The following table contains the formation energy, density and mean nearest-neighbour distance of 11 crystals that contain hafnium. None of the values are measured. They were obtained from calculations with r2SCAN+D3(BJ) in VASP 6.6.1. The mean atomic mass is not a result of the calculations. It follows directly from the chemical formula.

<table>
<tr><th>crystal</th><th>formation energy (eV/atom)</th><th>density (g/cm³)</th><th>mean nearest-neighbour distance (Å)</th><th>mean atomic mass (u)</th></tr>
<tr><td>HfZnGa2O6 (P-6m2)</td><td>-2.13</td><td>6.95</td><td>1.9675</td><td>47.93</td></tr>
<tr><td>HfCl4 (P2/c)</td><td>-2.16</td><td>3.96</td><td>2.3675</td><td>64.06</td></tr>
<tr><td>ZrHfCl8 (P-1)</td><td>-2.15</td><td>3.40</td><td>2.3801</td><td>55.33</td></tr>
<tr><td>Hf4SeS7 (P3m1)</td><td>-1.85</td><td>6.18</td><td>2.5449</td><td>84.78</td></tr>
<tr><td>HfSeS (P2_1/m)</td><td>-1.73</td><td>6.73</td><td>2.5716</td><td>96.51</td></tr>
<tr><td>Hf2Sn2Se3S5 (Pm)</td><td>-1.09</td><td>5.69</td><td>2.5737</td><td>82.63</td></tr>
<tr><td>ZrHf2Se3S3 (P3m1)</td><td>-1.73</td><td>6.07</td><td>2.6004</td><td>86.81</td></tr>
<tr><td>Hf2Mo2Te5S3 (Pm)</td><td>-0.74</td><td>7.06</td><td>2.6029</td><td>106.92</td></tr>
<tr><td>Hf2TeSeS2 (Pm)</td><td>-1.57</td><td>6.88</td><td>2.6102</td><td>104.61</td></tr>
<tr><td>ZrHfTaNbSe8 (Pm)</td><td>-1.22</td><td>6.94</td><td>2.6155</td><td>97.94</td></tr>
<tr><td>Hf3Te2Se2S2 (C2)</td><td>-1.47</td><td>6.97</td><td>2.6302</td><td>112.53</td></tr>
</table>

The values of formation energy span the interval between HfCl4, at -2.16 eV/atom, and Hf2Mo2Te5S3, at -0.74 eV/atom. Crystals with a larger mean nearest-neighbour distance tend to have a higher formation energy as well, although the relation is not strict. Not every pair follows this rule. With 2.6102 Å against 2.5737 Å, Hf2TeSeS2 has a larger mean nearest-neighbour distance than Hf2Sn2Se3S5, but its formation energy is lower: -1.57 eV/atom compared with -1.09 eV/atom.